## Calculated formation energy, band gap and volume per atom of crystals of space group C2/c

This section collects formation energy, band gap and volume per atom for 14 crystals of space group C2/c. All values are my own LDA results from SIESTA.

```
crystal   formation energy (eV/atom)  band gap (eV)  volume per atom (Å³)
LiAgPtH2                     -0.3095           0.00                 10.22
TiTaNbN3                     -1.9003           0.00                  9.98
Sn3TeSe2                     -0.4168           0.00                 27.75
ZrTi2N3                      -2.3657           0.00                 10.06
AuSb4                         0.1031           0.00                 26.32
HfTi2N3                      -2.4006           0.00                  9.90
Pd3Ir                         0.0723           0.00                 14.00
ZrTaNbN3                     -1.8703           0.00                 10.81
Pb3TeSe2                     -0.5108           0.33                 29.65
SbO2                         -1.5125           2.00                 12.39
Cd2HgF6                      -2.2835           2.08                 12.82
ZrH4                          0.6533           3.42                 95.85
Mg3ZnO4                      -2.8135           3.52                  9.20
YTaO4                        -3.8455           3.93                 11.74
```

On the whole, the formation energy rises with the volume per atom, though not for every pair. Cd2HgF6 and LiAgPtH2 go against this: Cd2HgF6 has the larger volume per atom of the two (12.82 Å³ against 10.22 Å³), yet its formation energy is lower (-2.2835 eV/atom against -0.3095 eV/atom). Of all entries, ZrH4 shows the largest volume per atom (95.85 Å³) and Mg3ZnO4 the smallest (9.20 Å³). LiAgPtH2 and ZrTi2N3 have nearly the same volume per atom (10.22 Å³ and 10.06 Å³) but clearly different formation energy (-0.3095 eV/atom and -2.3657 eV/atom). Taking only the 3 crystals that contain zirconium, the mean volume per atom is 38.91 Å³, compared with 15.82 Å³ for all other entries.